## Sheets that contain zinc: calculated band gap, mean nearest-neighbour distance and energy above the bulk

Below, 10 sheets that contain zinc are listed together with their band gap, mean nearest-neighbour distance and energy above the bulk, which were obtained from PBE+D3(BJ) calculations in VASP.

\begin{tabular}{lrrrr}
\hline
crystal & form & band gap (eV) & mean nearest-neighbour distance (Å) & energy above the bulk (J/m²) \\
\hline
TiZnCl2O2 & single layer & 2.139 & 2.095 & 0.2 \\
ZnGa2S4 & single layer & 1.259 & 2.283 & 0.3 \\
Zn2NCl & single layer & 0.488 & 2.057 & 0.3 \\
ZnSnSe2 & single layer & 1.304 & 2.566 & 0.4 \\
ZnSe & 2 layers & 1.978 & 2.519 & 0.4 \\
ZnSnTe2 & 2 layers & 0.275 & 2.713 & 0.4 \\
TiZnSb2 & 4 layers & 0.000 & 2.651 & 0.6 \\
Ta2ZnS4 & 2 layers & 0.000 & 2.474 & 0.6 \\
ZnIn2S4 & 2 layers & 0.000 & 2.437 & 0.7 \\
ZnAl2S4 & single layer & 0.000 & 2.269 & 0.8 \\
\hline
\end{tabular}

Crystals with a larger band gap tend to have a lower energy above the bulk. One exception is given by ZnSe, whose band gap (1.978 eV) is larger than that of Zn2NCl (0.488 eV) while its energy above the bulk (0.4 J/m²) is higher than that of Zn2NCl (0.3 J/m²).